### Table: gap between filled and empty levels and maximum atomic spin moment of point defects in crystals that contain oxygen

This table covers 6 point defects in crystals that contain oxygen. It shows gap between filled and empty levels and maximum atomic spin moment. These were computed with PBEsol, using CP2K 2026.2.

| crystal | crystal structure | defect | gap between filled and empty levels (eV) | max. spin moment of an atom (μB) |
|---|---|---|---|---|
| Sr2ZrTiO6 | I4/m | 16.7% N | 0.0 | 0.8 |
| HfGeO4 | I4_1/a | Ga-doped, cell of 24 atoms | 0.0 | 0.1 |
| HfWO5 | Pmc2_1 | 5% P | 1.1 | 1.0 |
| NbBiO4 | Pnna | Ge-doped, cell of 48 atoms | 0.8 | 0.6 |
| Ga2O3 | C2/m | 8.33% N | 1.0 | 0.9 |
| ZrHf3O8 | Amm2 | La-doped, cell of 24 atoms | 0.0 | 0.5 |

Crystals with a larger maximum atomic spin moment mostly have a larger gap between filled and empty levels as well. Sr2ZrTiO6 with 16.7% N and Ge-doped NbBiO4 are one exception. The maximum atomic spin moment of Sr2ZrTiO6 with 16.7% N is larger (0.8 μB against 0.6 μB). But its gap between filled and empty levels is smaller (0.0 eV against 0.8 eV).